We calculated the Young's modulus and bulk modulus of 10 crystals of space group Cm that contain phosphorus. The method was PET-OMat-S, and the program was UPET. The mean atomic mass comes from the formula alone, not from the calculations.

| crystal | Young's modulus (GPa) | mean atomic mass (u) | bulk modulus (GPa) |
|---|---|---|---|
| InB5P6 | 208 | 29.56 | 121.7 |
| Al3GaB2As4P2 | 126 | 44.49 | 85.5 |
| Al3Ga2As2P3 | 110 | 46.32 | 72.6 |
| Al3Ga2InAs2P4 | 103 | 50.75 | 69.9 |
| Al5In3P8 | 102 | 45.45 | 72.7 |
| Al4In2P5N | 94 | 42.20 | 77.2 |
| Al5GaAsP5 | 75 | 36.20 | 79.9 |
| In5As3P2 | 71 | 86.08 | 51.9 |
| Ga2In2BiP3 | 68 | 83.87 | 52.3 |
| K4Na2Al2As3P | 36 | 42.67 | 21.7 |

Crystals with a higher bulk modulus mostly have a higher Young's modulus as well. There are exceptions. Compare Al5GaAsP5 and Al3Ga2As2P3: bulk modulus 79.9 GPa and 72.6 GPa, Young's modulus 75 GPa and 110 GPa. Here the crystal with the higher bulk modulus has the lower Young's modulus, against the trend.